### Minimum direct gaps for a set of crystals of space group Pm

The minimum direct gaps given here for 14 crystals of space group Pm are calculated values, obtained with rSCAN in VASP. Relaxation of the crystal structures had been carried out with r2SCAN before these calculations. Unlike the other columns, the mean atomic mass is derived directly from the formula rather than calculated. It cannot be concluded from these calculations that all of the crystals can be made. Some exist only on paper.

```
crystal       mean atomic mass (u)  minimum direct gap (eV)
Zn5HgTe6                       108                    1.165
Zn5HgS6                         60                    1.774
Mg3Zn2CdO6                      34                    1.660
Mg3Zn5Te8                       89                    2.023
Mg3Zn2Cd3Se8                    73                    1.749
Zr3TiTe2O6                      56                    0.374
ZrTi2Pb3O9                      64                    2.580
Zr3TiSe2O6                      48                    1.369
Zr3TiS2O6                       40                    2.027
Hf2TiSiO8                       47                    2.299
AlIn7N8                         59                    0.367
Zn5HgSe6                        83                    1.103
Hf2SiSnO8                       53                    3.452
Si11Ge5                         42                    0.550
```

With 3.452 eV, the minimum direct gap of Hf2SiSnO8 is the largest in the table. That of AlIn7N8, 0.367 eV, is the smallest. No consistent connection is found here between mean atomic mass and minimum direct gap. No steady trend in the minimum direct gap is seen along the series Zn5HgS6 1.774 eV, Zn5HgSe6 1.103 eV, Zn5HgTe6 1.165 eV, in which a single element moves down its group.